Below are calculated c-axis lattice thermal conductivity at 300 K and formation energy for 8 crystals of space group P-4m2. The values come from PET-OMAD-S calculations run in UPET.

```
crystal  c-axis lattice thermal conductivity at 300 K (W/(m K))  formation energy (eV/atom)
GaAlN2                                                   101.24                     -1.0414
ScInN2                                                    36.77                     -0.8641
InCuTe2                                                    7.16                     -0.2120
CdZnS2                                                    14.01                     -0.7163
ZnBeS2                                                    22.01                     -0.9457
InCuSe2                                                    5.66                     -0.4014
Cd3HgS4                                                    1.92                     -0.5204
InAlSb2                                                   11.34                     -0.0891
```

- Of all entries, the formation energy is highest for InAlSb2, at -0.0891 eV/atom, and lowest for GaAlN2, at -1.0414 eV/atom.
- Where the c-axis lattice thermal conductivity at 300 K is higher, the formation energy is usually lower.
- InAlSb2 has a higher c-axis lattice thermal conductivity at 300 K than Cd3HgS4, 11.34 W/(m K) against 1.92 W/(m K), but a higher formation energy, -0.0891 eV/atom against -0.5204 eV/atom. This runs against the trend.
- Crystals that contain indium, 4 in total, average -0.3916 eV/atom in formation energy. The remaining crystals average -0.8060 eV/atom.